Crystals with the fcc structure: Fermi velocity, product of resistivity and mean free path and Drude plasma energy

Calculated values (WC, SIESTA) of the Fermi velocity, product of resistivity and mean free path and Drude plasma energy are tabulated for 8 crystals with the fcc structure.

| crystal | mean Fermi velocity (×10⁵ m/s) | resistivity × mean free path (×10⁻¹⁶ Ω m²) | Drude plasma energy (eV) |
|---|---|---|---|
| Ti | 3.615 | 5.3 | 6.025 |
| Zr | 5.094 | 5.7 | 6.872 |
| Hf | 4.895 | 5.8 | 6.718 |
| La | 4.664 | 7.4 | 5.913 |
| Ag | 14.414 | 8.4 | 9.291 |
| Li | 8.024 | 9.3 | 6.696 |
| Y | 3.813 | 10.2 | 4.467 |
| Ca | 3.979 | 11.1 | 4.427 |

Where the Drude plasma energy is higher, the Fermi velocity is mostly higher too. Against the tendency, the Fermi velocity of Ti is lower than that of Ca (3.615 ×10⁵ m/s against 3.979 ×10⁵ m/s), although Ti has the higher Drude plasma energy (6.025 eV against 4.427 eV). The Fermi velocity of Ag, 14.414 ×10⁵ m/s, is the highest Fermi velocity in the table. At the other end stands Ti with 3.615 ×10⁵ m/s.